For 12 crystals with the rock-salt structure, the density, formation energy and volume per atom were calculated with revTPSS in VASP. The results are listed in the table below. The mean atomic mass follows from the formula of each crystal and therefore does not depend on the calculations.

```
crystal,mean atomic mass (u),density (g/cm³),formation energy (eV/atom),volume per atom (Å³)
CaO,28,3.3,-3.017,14.061
SiC,20,4.1,0.261,8.183
ScN,29,4.3,-2.012,11.505
SrO,52,4.9,-2.771,17.381
SnS,75,5.2,-0.465,24.270
TiN,31,5.4,-1.828,9.524
InP,73,5.9,-0.013,20.577
BAs,43,6.0,0.800,11.910
CdSe,96,6.9,-0.493,22.867
InSb,118,7.2,0.023,27.469
PbSe,143,8.2,-0.563,28.979
TaN,97,15.2,-0.908,10.642
```

With some exceptions, the crystals with higher mean atomic masses are also those with larger volumes per atom. Compare TaN (mean atomic mass 97 u, volume per atom 10.642 Å³) with SrO (mean atomic mass 52 u, volume per atom 17.381 Å³). The mean atomic mass is higher for TaN, but the volume per atom is smaller, contrary to the tendency.

Another exception is TiN. Its mean atomic mass of 31 u is higher than the 28 u of CaO, yet its volume per atom, 9.524 Å³, is smaller than that of CaO (14.061 Å³). The mean atomic mass hardly differs between CdSe and TaN, 96 u against 97 u, whereas the volume per atom differs clearly, 22.867 Å³ against 10.642 Å³. Averaged over the 3 crystals that contain nitrogen, the volume per atom is 10.557 Å³, compared with 19.522 Å³ for the rest. Of the crystals listed, PbSe has the largest volume per atom, 28.979 Å³, and SiC has the smallest, 8.183 Å³.